### Density, mean nearest-neighbour distance and formation energy computed for a set of crystals of space group C222

The table lists the density, mean nearest-neighbour distance and formation energy of 12 crystals of space group C222, calculated with PBEsol in VASP 6.6.1. The mean atomic mass follows from the chemical formula alone.

| crystal | density (g/cm³) | mean atomic mass (u) | mean nearest-neighbour distance (Å) | formation energy (eV/atom) |
|---|---|---|---|---|
| Sn2Te6C | 4.5 | 112.78 | 2.4708 | 0.51 |
| Si4GeSn | 3.7 | 50.61 | 2.4168 | 0.09 |
| Sn5Pb3 | 8.9 | 151.89 | 3.0593 | 0.03 |
| GaAlSb2 | 6.2 | 85.06 | 2.8048 | 0.03 |
| AlGaIn4Bi4P2 | 6.4 | 121.15 | 2.6698 | 0.03 |
| In2Ag5Au | 11.3 | 120.75 | 2.9073 | -0.09 |
| Cr3Si4As2 | 6.1 | 46.46 | 2.4797 | -0.11 |
| Al8CoCu3 | 4.5 | 38.79 | 2.4598 | -0.24 |
| Al8CuPtIr2 | 7.7 | 71.58 | 2.5767 | -0.53 |
| ZrTi2NbSi6Ge2 | 5.5 | 49.47 | 2.5819 | -0.61 |
| HfNb3O8 | 6.6 | 48.77 | 2.0113 | -2.81 |
| ZrTi3O8 | 4.2 | 30.23 | 1.9385 | -3.23 |

The mean atomic mass and the mean nearest-neighbour distance tend to rise together across the table. Compared with ZrTi2NbSi6Ge2, Sn2Te6C goes against the tendency. Its mean atomic mass is higher (112.78 u against 49.47 u), but its mean nearest-neighbour distance is smaller (2.4708 Å against 2.5819 Å). A similar exception appears for Si4GeSn relative to Cr3Si4As2. Its mean atomic mass is higher (50.61 u against 46.46 u), while its mean nearest-neighbour distance is smaller (2.4168 Å against 2.4797 Å).